# Change in volume per atom and density of states near the Fermi level of point defects in crystals that contain silicon

The table lists change in volume per atom and density of states near the Fermi level for 9 point defects in crystals that contain silicon, calculated with LDA in VASP.

```
crystal     crystal structure                      defect  change in volume (%)  DOS within 0.4 eV of the Fermi level (states/eV per atom)
Mo3Si5C8                 P3m1                     4.17% N                  −0.6                                                      0.398
Ta3VSi4                  Pmm2                     8.33% W                  −0.5                                                      0.458
PdPtSi2                Pmn2_1  Ga-doped, cell of 32 atoms                   0.2                                                      0.250
Si3Sn2Pb3                P3m1                     16.7% P                   0.7                                                      0.231
Co3Ni2Si10               C2/m  Cu-doped, cell of 30 atoms                   0.7                                                      0.189
TiPdPt2Si4                 Pm                    6.25% Sb                   2.1                                                      0.518
CoNi3Si8                 C2/m  Zn-doped, cell of 36 atoms                   2.4                                                      0.256
Fe2SiO4                spinel  Nb-doped, cell of 28 atoms                   3.4                                                      0.365
NiSi2                fluorite                      25% Bi                  22.4                                                      0.424
```

Sorting the entries by change in volume per atom does not produce any recognizable order in density of states near the Fermi level. Change in volume per atom ranges from −0.6 % for Mo3Si5C8 with 4.17% N to 22.4 % for NiSi2 with 25% Bi. Splitting the table into the 3 crystals that contain nickel and the remainder gives mean changes in volume per atom of 8.5 % and 0.9 %, respectively.